### Calculated lattice parameter a and band gap for crystals of space group Fm-3m that contain oxygen

Listed are 10 crystals of space group Fm-3m that contain oxygen with their lattice parameter a and band gap, as calculated in VASP 6.6.1 with LAK. The mean atomic mass needed no calculation beyond the formula.

| crystal | a (Å) | band gap (eV) | mean atomic mass (u) |
|---|---|---|---|
| Sr2RuBiO6 | 8.44 | 0.71 | 58.1 |
| Sr2TaGaO6 | 7.96 | 4.64 | 52.2 |
| MgCd2TeO6 | 7.80 | 0.72 | 47.3 |
| Ba2YNbO6 | 8.56 | 3.50 | 55.2 |
| Ba2NiMoO6 | 8.14 | 2.34 | 52.5 |
| Ca2TiSnO6 | 7.92 | 3.70 | 34.3 |
| Sr2AlSbO6 | 7.81 | 3.26 | 42.0 |
| Ba2TiSnO6 | 8.20 | 3.35 | 53.7 |
| Sr2TiSnO6 | 8.03 | 3.58 | 43.8 |
| MgPb2TeO6 | 8.05 | 3.45 | 66.2 |

A tendency showed between lattice parameter a and mean atomic mass: the two mostly rose together. Ba2YNbO6 and MgPb2TeO6 did not fit the tendency. Ba2YNbO6 had the larger lattice parameter a, 8.56 Å against 8.05 Å, and still the lower mean atomic mass, 55.2 u against 66.2 u.